# Density and volume per atom of crystals that contain titanium

I ran 12 crystals that contain titanium through VASP at the PBE+D3(BJ) level. The table gives their density and volume per atom.

\begin{tabular}{lrr}
\hline
crystal & density (g/cm³) & volume per atom (Å³) \\
\hline
TiS2 (Fd-3m) & 3.363 & 18.43 \\
Ti2CS2 (I4/mmm) & 3.444 & 16.57 \\
ZrTi2SnS8 (C2/m) & 3.846 & 20.23 \\
TiMoSeS3 (P3m1) & 4.830 & 18.28 \\
TiTeS (P6\_3mc) & 5.161 & 22.26 \\
NaTi3Se6 (P-3m1) & 5.209 & 20.41 \\
TiPtS4 (C2/m) & 5.612 & 18.31 \\
TiTa2MoS8 (Pmm2) & 5.764 & 18.30 \\
TiAl2PbO6 (P-3m1) & 5.934 & 11.33 \\
ZrTiPTe2 (R3m) & 6.378 & 22.14 \\
Ti2SiTe6 (C2/m) & 6.410 & 25.60 \\
TiW3SeS7 (P3m1) & 6.999 & 17.85 \\
\hline
\end{tabular}

I looked for a relation between volume per atom and density. In this table there isn't a clear one. Mean atomic mass divided by volume per atom gives the density. In u and Å³, the factor 1.6605 converts it to g/cm³. TiS2 and TiTa2MoS8 have nearly the same volume per atom, 18.43 Å³ and 18.30 Å³. Their densities differ clearly: 3.363 g/cm³ against 5.764 g/cm³.